Volume per atom, density and band gap of crystals that contain chlorine

This table contains calculated values of volume per atom, density and band gap for 20 crystals that contain chlorine. The calculations used r2SCAN and were carried out in VASP.

```
crystal	structure	volume per atom (Å³)	density (g/cm³)	band gap (eV)
Pb4CCl4	I4/mmm	25.3	7.17	0.0
NaAuCl2	P4/mmm	21.4	5.63	0.0
AgCl	P6_3/mmc	25.3	4.71	1.8
LaCl3	Fm-3m	22.4	4.54	2.9
NbNCl	Pmn2_1	20.3	3.88	0.0
BiCl2F	P4/mmm	32.9	3.77	1.7
Cs2NiBrCl5	I4mm	30.2	3.55	0.7
KAgCl2	P-3m1	25.5	3.54	3.2
K2TaCl6	Fm-3m	26.7	3.26	0.0
Cs2PdCl4	P4/mmm	37.5	3.25	2.0
CsGeCl3	R3m	32.1	3.22	2.3
CaBrCl	P2_12_12	30.6	2.81	5.4
AlCl3	R-3c	20.3	2.73	4.1
K2GeSnCl6	Pm	30.1	2.66	3.4
Ca4CCl4	I4/mmm	21.9	2.65	1.1
AlAgCl4	P-42c	29.2	2.62	4.1
Y3BiCl12	Im-3m	37.2	2.52	4.3
Na5BrCl4	R-3m	22.5	2.48	5.1
NaLi3Cl4	Pm-3m	18.1	2.13	6.9
ScCl3	ReO3 type	30.6	2.05	3.1
```

On the whole, band gap decreases as density increases. Entries with a higher density mostly show a smaller band gap. The tendency does not hold for KAgCl2 compared with Ca4CCl4. Although the density of KAgCl2 is higher (3.54 g/cm³ against 2.65 g/cm³), its band gap, 3.2 eV, is larger than the 1.1 eV of Ca4CCl4. Ca4CCl4 and AlAgCl4 have nearly the same density (2.65 g/cm³ and 2.62 g/cm³) but clearly different band gaps (1.1 eV and 4.1 eV).